## Computed values of density and volume per atom across crystals of space group P1 that contain chlorine

Calculations with PBE in VASP were carried out for 15 crystals of space group P1 that contain chlorine. The table gives the resulting density and volume per atom. Unlike the other columns, the mean atomic mass is derived from the formula alone and was not calculated.

```
crystal	density (g/cm³)	mean atomic mass (u)	volume per atom (Å³)
Cl	1.33	35.5	44.4
K4Cl3	1.51	37.5	41.3
LiMgCl2	1.75	25.5	24.2
K2NaBCl6	1.92	32.5	28.0
GeCl3	1.96	44.7	38.0
Al2Cl	1.99	29.8	24.9
NaCl	2.08	29.2	23.4
Si4Cl	2.10	29.6	23.4
Al4Cl	2.15	28.7	22.2
Na4ICl3	2.56	40.7	26.4
WCl5	3.05	60.2	32.7
Cd3Cl2	4.22	81.6	32.1
AgCl	5.27	71.7	22.6
RuH2Cl	5.51	34.6	10.4
Hf7Cl	12.43	160.6	21.4
```

- The volume per atom ranges from 10.4 Å³ for RuH2Cl to 44.4 Å³ for Cl.
- There is a general tendency for the density to be lower in crystals with a larger volume per atom.
- The tendency does not hold for WCl5 and LiMgCl2: with 32.7 Å³ the volume per atom of WCl5 is larger than the 24.2 Å³ of LiMgCl2, while the density of WCl5, 3.05 g/cm³, is higher than that of LiMgCl2, 1.75 g/cm³.
- The higher density of WCl5 compared with LiMgCl2, despite its larger volume per atom, follows from its mean atomic mass of 60.2 u, which exceeds the 25.5 u of LiMgCl2.

With PBE, calculated volumes are typically a little above the measured values, and densities correspondingly a little below them.